Below are the density, mean nearest-neighbour distance, formation energy and band gap for 10 crystals that contain oxygen. All values are my own calculations, done with PBEsol in VASP.

| crystal | structure | density (g/cm³) | mean nearest-neighbour distance (Å) | formation energy (eV/atom) | band gap (eV) |
|---|---|---|---|---|---|
| Ba3Au2O6 | I4/mmm | 8.113 | 2.260 | −1.50 | 0.00 |
| Hf8BN3O4 | R-3m | 13.735 | 2.240 | −2.09 | 0.00 |
| SrNbO3 | Cmcm | 6.046 | 2.145 | −2.85 | 0.00 |
| Sr2HfCrO6 | P4/mmm | 6.698 | 2.092 | −2.95 | 0.00 |
| Lu3AlO6 | Pm | 8.376 | 2.039 | −3.18 | 1.99 |
| Li2HfVO4 | P4/mmm | 6.980 | 2.031 | −2.56 | 0.00 |
| Zn2Al2CdO6 | R3m | 5.336 | 1.948 | −2.04 | 0.64 |
| ZrGeO4 | P2_1/m | 5.542 | 1.842 | −2.57 | 3.72 |
| K2H4BrCl5O2 | P1 | 1.798 | 1.758 | −1.09 | 2.48 |
| Ba2CaB2O6 | C2/m | 4.762 | 1.723 | −2.93 | 4.10 |

On the whole, the mean nearest-neighbour distance is larger where the density is higher. An exception is Lu3AlO6: its density is higher than that of SrNbO3 (8.376 g/cm³ against 6.046 g/cm³), yet its mean nearest-neighbour distance is smaller (2.039 Å against 2.145 Å). I get the highest density for Hf8BN3O4, at 13.735 g/cm³, and the lowest density for K2H4BrCl5O2, at 1.798 g/cm³. Taking only the 3 crystals that contain hafnium, I get a mean density of 9.138 g/cm³, against 5.710 g/cm³ for all other entries.